Using GPAW 26.7.0 with PBE, we calculated the mean nearest-neighbour distance and Debye temperature for 10 crystals that contain ruthenium. The table shows what came out. Unlike the other columns, the mean atomic mass is not calculated here but taken from the formula.

```
crystal,mean atomic mass (u),mean nearest-neighbour distance (Å),elastic Debye temperature (K)
Hf2NiRu (Heusler),129.19,2.792,260.5
RuWMo2 (Heusler),119.20,2.720,354.9
TiNbRu2 (Heusler),85.73,2.709,360.4
Ru2SiGe (P2_1),75.71,2.432,435.2
V2RuW (Heusler),96.70,2.637,439.1
TaAlRu2 (Heusler),102.52,2.678,458.0
TiRu (CsCl type),74.47,2.668,485.6
BaRuO3 (cubic perovskite),57.28,2.190,486.1
NiRu2 (CdI2 type),86.94,2.619,488.6
Al2CoRu (Heusler),53.49,2.545,564.1
```

The highest Debye temperature belongs to Al2CoRu (564.1 K). The lowest Debye temperature belongs to Hf2NiRu (260.5 K). The mean nearest-neighbour distance and the Debye temperature mostly move in opposite directions here. Not every pair fits. TiRu has a mean nearest-neighbour distance of 2.668 Å and Ru2SiGe one of 2.432 Å, so the mean nearest-neighbour distance of TiRu is larger, but the Debye temperature of TiRu is higher: 485.6 K, compared with 435.2 K for Ru2SiGe.